Crystals that contain carbon: density, volume per atom and formation energy

This table holds density, volume per atom and formation energy of 6 crystals that contain carbon. Each value is a PBE result from Quantum ESPRESSO 7.5.

| crystal | density (g/cm³) | volume per atom (Å³) | formation energy (eV/atom) |
|---|---|---|---|
| Zr2HfCN2 (Immm) | 9.019 | 12.30 | -1.536 |
| Zr2Nb3CN4 (Immm) | 7.672 | 11.45 | -1.173 |
| Nb2VCN2 (I4/mmm) | 7.312 | 10.48 | -0.846 |
| Zr4TiC5 (C2/m) | 6.281 | 12.50 | -0.878 |
| Sc2Pb2P2C (P-6m2) | 6.077 | 22.57 | -0.147 |
| NbSiC2 (P6_3mc) | 4.845 | 12.43 | 0.105 |

Crystals with a higher formation energy mostly have a lower density. Nb2VCN2 and Zr4TiC5 go against this. Nb2VCN2 has the higher formation energy (-0.846 eV/atom against -0.878 eV/atom), yet its density is higher: 7.312 g/cm³ against 6.281 g/cm³. Averaged over the 3 crystals that contain nitrogen, the density comes to 8.001 g/cm³. Over the others it comes to 5.734 g/cm³. Zr2HfCN2 has the highest density in the table, 9.019 g/cm³. NbSiC2 has the lowest, 4.845 g/cm³.

Whether every one of these crystals can be made is not shown by such calculations. Some are known only on paper.